# Calculated distance to the site's neighbours, maximum gap near the Fermi level and change in volume per atom for point defects in crystals that contain arsenic

Table of distance to the site's neighbours, maximum gap near the Fermi level and change in volume per atom, calculated with PBE in GPAW 26.7.0, covering 10 point defects in crystals that contain arsenic.

```json
[
  {"crystal": "AlGaSbAs", "crystal structure": "R3m", "defect": "Ge-doped, +0.8% biaxial strain in the (0001) plane, cell of 28 atoms", "mean distance to neighbours (Å)": 2.51, "max. gap near the Fermi level (eV)": 0.4, "change in volume (%)": 0.39},
  {"crystal": "Zr2Fe2AsI", "crystal structure": "R3m", "defect": "Ge-doped, cell of 24 atoms", "mean distance to neighbours (Å)": 2.78, "max. gap near the Fermi level (eV)": 0.6, "change in volume (%)": 0.38},
  {"crystal": "CsY2AsC", "crystal structure": "P4mm", "defect": "25% Ca, +1% biaxial strain in the (001) plane", "mean distance to neighbours (Å)": 2.58, "max. gap near the Fermi level (eV)": 0.6, "change in volume (%)": 0.00},
  {"crystal": "Al2GaAs2P", "crystal structure": "P3m1", "defect": "Ge-doped, cell of 24 atoms", "mean distance to neighbours (Å)": 2.48, "max. gap near the Fermi level (eV)": 0.9, "change in volume (%)": 0.43},
  {"crystal": "K2AgAs", "crystal structure": "Cmcm", "defect": "Cs-doped, cell of 32 atoms", "mean distance to neighbours (Å)": 3.82, "max. gap near the Fermi level (eV)": 1.1, "change in volume (%)": 1.76},
  {"crystal": "Al4AsP3", "crystal structure": "P-4m2", "defect": "12.5% Ge, +1.5% biaxial strain in the (001) plane", "mean distance to neighbours (Å)": 2.50, "max. gap near the Fermi level (eV)": 1.2, "change in volume (%)": 0.37},
  {"crystal": "Al2AsP", "crystal structure": "P3m1", "defect": "Sn-doped, cell of 36 atoms", "mean distance to neighbours (Å)": 2.61, "max. gap near the Fermi level (eV)": 1.1, "change in volume (%)": 1.46},
  {"crystal": "BAs", "crystal structure": "I-4m2", "defect": "25% C, −0.8% biaxial strain in the (001) plane", "mean distance to neighbours (Å)": 2.08, "max. gap near the Fermi level (eV)": 0.7, "change in volume (%)": -1.06},
  {"crystal": "GaAlAs2", "crystal structure": "Cm", "defect": "16.7% Si", "mean distance to neighbours (Å)": 2.47, "max. gap near the Fermi level (eV)": 0.7, "change in volume (%)": -0.47},
  {"crystal": "Al3SbAs2", "crystal structure": "P3m1", "defect": "Sn-doped, cell of 24 atoms", "mean distance to neighbours (Å)": 2.64, "max. gap near the Fermi level (eV)": 0.5, "change in volume (%)": 2.14}
]
```

Where the change in volume per atom is larger, the distance to the site's neighbours tends to be larger as well. Ge-doped Al2GaAs2P goes against this: its change in volume per atom is larger than that of CsY2AsC with 25% Ca (0.43 % against 0.00 %), yet its distance to the site's neighbours of 2.48 Å is smaller than the 2.58 Å of CsY2AsC with 25% Ca. Of all entries, Sn-doped Al3SbAs2 shows the largest change in volume per atom (2.14 %) and BAs with 25% C the smallest (-1.06 %).